Calculations with MACE-MPA-0 in MACE give the defect formation energy, maximum shift of a host atom and outward shift of the neighbours of the 13 point defects in crystals that contain thallium listed here.

```
crystal     crystal structure                                                                  defect  defect formation energy (eV)  max. shift of a host atom (Å)  mean outward shift of neighbours (Å)
CaTl                CsCl type                                            Tl vacancy, cell of 31 atoms                         1.112                           0.02                                −0.016
KTlI2                  P4/mmm                                      K-on-Tl antisite, cell of 32 atoms                        −1.572                           0.03                                 0.023
Tl3AsSe3                  R3m                                     As-on-Se antisite, cell of 28 atoms                         1.229                           0.11                                −0.098
Y3TlP4                  Pm-3m                               P vacancy (next to 6 Y), cell of 31 atoms                         2.557                           0.11                                 0.114
NaTlO2                   R-3m                                            Na vacancy, cell of 27 atoms                         3.042                           0.13                                 0.121
Tl2SnAs2S6                P-3                                            Tl vacancy, cell of 32 atoms                         0.997                           0.26                                −0.049
Tl3Br2Cl                P-6m2  Cl vacancy, −2.4% biaxial strain in the (0001) plane, cell of 23 atoms                         2.153                           0.35                                −0.024
TlGeI3                   Cmcm                               I vacancy (site 2 of 2), cell of 29 atoms                         1.463                           0.38                                 0.326
Tl2HgSiTe4              I-42m                                            Hg vacancy, cell of 31 atoms                         0.992                           0.45                                 0.050
LuTlSe2                  R-3m                                            Se vacancy, cell of 27 atoms                         3.301                           0.49                                 0.195
TlBiS2                   R-3m                                      S-on-Bi antisite, cell of 28 atoms                         2.775                           0.50                                −0.097
Ti5TlSe8                 C2/m                              Ti vacancy (site 3 of 3), cell of 27 atoms                         2.136                           0.55                                −0.027
Tl3ICl2                 P-6m2                              Tl vacancy (7-fold site), cell of 23 atoms                         1.585                           0.70                                −0.044
```

Of the crystals in the table, the I vacancy in TlGeI3 has the largest outward shift of the neighbours at 0.326 Å, and the As-on-Se antisite in Tl3AsSe3 has the smallest, at −0.098 Å. Knowing the outward shift of the neighbours of a crystal in this table says little about its defect formation energy. All defects considered are neutral. Their energies refer to atoms exchanged with the pure elements.